We calculated the volume per atom and density of 12 crystals of three elements with PBE in the unnamed code and give the results in the table. Unlike the other columns, the mean atomic mass comes from the formula, not from the calculations.

| crystal | mean atomic mass (u) | volume per atom (Å³) | density (g/cm³) |
|---|---|---|---|
| InPt2Sb (P2_1/m) | 156.7 | 19.91 | 13.07 |
| HfNbN2 (Pmma) | 74.9 | 11.25 | 11.04 |
| In8Ni3Ag (P422) | 100.2 | 20.10 | 8.28 |
| LaInAg2 (Heusler) | 117.4 | 23.81 | 8.18 |
| Nd2MnO4 (I4/mmm) | 58.2 | 13.80 | 7.00 |
| ZrCoAs (P4/nmm) | 75.0 | 18.03 | 6.91 |
| ZnSnN2 (P3m1) | 53.0 | 14.04 | 6.27 |
| Ga2AsN (P3m1) | 57.1 | 17.35 | 5.46 |
| VMnO3 (R-3) | 30.8 | 10.31 | 4.95 |
| Al2InN3 (Cmc2_1) | 35.1 | 12.16 | 4.80 |
| Sc4AlN5 (R-3m) | 27.7 | 10.88 | 4.22 |
| Si4GeC5 (R3m) | 24.5 | 10.83 | 3.76 |

The volume per atom is largest for LaInAg2 (23.81 Å³) and smallest for VMnO3 (10.31 Å³). Sorting by mean atomic mass roughly sorts by volume per atom as well, in the same direction. Compare HfNbN2 and ZnSnN2: the mean atomic mass is 74.9 u for HfNbN2 and 53.0 u for ZnSnN2, while the volume per atom is 11.25 Å³ and 14.04 Å³. So here the higher mean atomic mass goes with the smaller volume per atom. Compare HfNbN2 and ZrCoAs. Their mean atomic masses nearly match (74.9 u against 75.0 u), while their volumes per atom are clearly apart (11.25 Å³ against 18.03 Å³). Taking only the 4 crystals that contain indium, the mean volume per atom comes to 19.00 Å³, against 13.31 Å³ for the remaining ones.